Films that contain germanium: net spin moment per atom and mean nearest-neighbour distance

Listed here are 6 films that contain germanium with their net spin moment per atom and mean nearest-neighbour distance. The values come from calculations with PBE, run in GPAW.

```
crystal            crystal structure                     film  net moment per atom (μB)  mean nearest-neighbour distance (Å)
Mn3Al5Fe2Ge5(100)                  –  10 Å, Fe at the surface                       0.7                               2.4880
FeGe(10-10)                   P6/mmm                   11.5 Å                       0.8                               2.4423
Ti4GaSi2Ge(010)                    –  10 Å, Ge at the surface                       0.2                               2.5335
MnGaGe(100)                   P4/nmm                    3.9 Å                       1.1                               2.5204
CrGeTe2(100)                    Pnnm                   13.6 Å                       1.0                               2.8075
MnNiGe(11-20)               P6_3/mmc                    6.1 Å                       1.1                               2.4655
```

In this set, the mean nearest-neighbour distance does not follow the net spin moment per atom in any recognizable way. Of the crystals listed, CrGeTe2(100) has the largest mean nearest-neighbour distance, 2.8075 Å, and FeGe(10-10) the smallest, 2.4423 Å.